Computed ionisation energy, mean nearest-neighbour distance and minimum direct gap of films that contain selenium

For 13 films that contain selenium, the ionisation energy, mean nearest-neighbour distance and minimum direct gap given here come from r2SCAN calculations run in the unnamed code.

| crystal | crystal structure | film | ionisation energy (eV) | mean nearest-neighbour distance (Å) | minimum direct gap (eV) |
|---|---|---|---|---|---|
| MgSe(11-20) | – | 8 Å, Se at the surface | 6.6 | 2.514 | 3.542 |
| AlAgSe2(110) | I-42d | 4.3 Å | 6.4 | 2.391 | 3.338 |
| Zn4SeS3(11-20) | P3m1 | 5.7 Å | 6.4 | 2.289 | 3.144 |
| Zn2BeSe2S(11-20) | P3m1 | 9.5 Å | 6.0 | 2.253 | 2.893 |
| ZnCd2Se2S(100) | I-4m2 | 6.3 Å | 5.9 | 2.472 | 1.994 |
| HgCdSe2(100) | Pmn2_1 | 11.0 Å | 5.8 | 2.616 | 1.267 |
| Mg2Cd3Te3Se2(010) | Cm | 6.7 Å | 5.8 | 2.636 | 2.313 |
| Mg2Zn2HgSe5(100) | I-4m2 | 4.1 Å | 5.7 | 2.436 | 2.168 |
| Zn4BeTe2Se3(100) | Imm2 | 6.1 Å | 5.5 | 2.407 | 2.117 |
| Cd4HgTe4Se(010) | Imm2 | 11.4 Å | 5.5 | 2.741 | 1.134 |
| GaCdSbSe(11-20) | R3m | 6.5 Å | 5.4 | 2.535 | 1.319 |
| BiAsSe(110) | Pnma | 7.0 Å | 4.8 | 2.595 | 0.513 |
| Sc2GeTe3Se(010) | Imm2 | 14.5 Å | 4.6 | 2.713 | 0.580 |

- The ionisation energies span 4.6 eV (Sc2GeTe3Se(010)) to 6.6 eV (MgSe(11-20)).
- Where the ionisation energy is higher, the minimum direct gap is mostly larger too.
- HgCdSe2(100) and Zn4BeTe2Se3(100) go against this tendency: HgCdSe2(100) has the higher ionisation energy (5.8 eV against 5.5 eV), yet its minimum direct gap is smaller (1.267 eV against 2.117 eV).
- Averaged over the 4 crystals that contain tellurium, the ionisation energy is 5.3 eV, compared with 5.9 eV for the rest.